The table below lists the band gap, surface energy and ionisation energy I have calculated so far for 12 films that contain nitrogen, using PBE in VASP 6.6.1.

| crystal | crystal structure | film | band gap (eV) | surface energy (J/m²) | ionisation energy (eV) |
|---|---|---|---|---|---|
| Si2N2O(010) | Cmc2_1 | 11.1 Å | 3.08 | 2.0 | 6.57 |
| Hf2SN2(11-20) | P6_3/mmc | 7.2 Å | 1.82 | 1.4 | 6.24 |
| ZnSiN2(11-20) | R-3m | 8.5 Å | 1.27 | 1.3 | 5.34 |
| InAlN2(110) | I-42d | 10.1 Å | 0.94 | 1.7 | 5.29 |
| In5As2P2N(11-20) | R3m | 8.3 Å | 0.72 | 0.4 | 5.14 |
| InBPN(11-20) | R3m | 6.8 Å | 0.55 | 0.8 | 4.92 |
| AlN(11-20) | P6_3/mmc | 6.6 Å | 1.99 | 2.0 | 4.90 |
| ScAl2GaN4(110) | P4mm | 6.4 Å | 0.88 | 0.9 | 4.15 |
| MgAl2N2(11-20) | R-3m | 9.1 Å | 0.83 | 1.8 | 4.00 |
| ScAlN2(110) | P4/mmm | 6.5 Å | 1.16 | 1.0 | 3.62 |
| Sc2AlN3(001) | Immm | 18.5 Å | 0.69 | 2.6 | 3.36 |
| YN(001) | rock salt | 12.3 Å | 0.23 | 1.0 | 3.22 |

The ionisation energy ranges from 3.22 eV for YN(001) to 6.57 eV for Si2N2O(010). As far as I can see, the band gap tends to follow the ionisation energy: where the ionisation energy is higher, the band gap is usually larger too. The trend does not hold for In5As2P2N(11-20) and ScAlN2(110). Although the ionisation energy of In5As2P2N(11-20) is higher (5.14 eV compared with 3.62 eV), its band gap of 0.72 eV is smaller than the 1.16 eV of ScAlN2(110). The 3 crystals that contain scandium have a mean ionisation energy of 3.71 eV, while the others average 5.07 eV. The ionisation energy of InBPN(11-20), 4.92 eV, is close to that of AlN(11-20), 4.90 eV. The band gap is not, since I get 0.55 eV and 1.99 eV.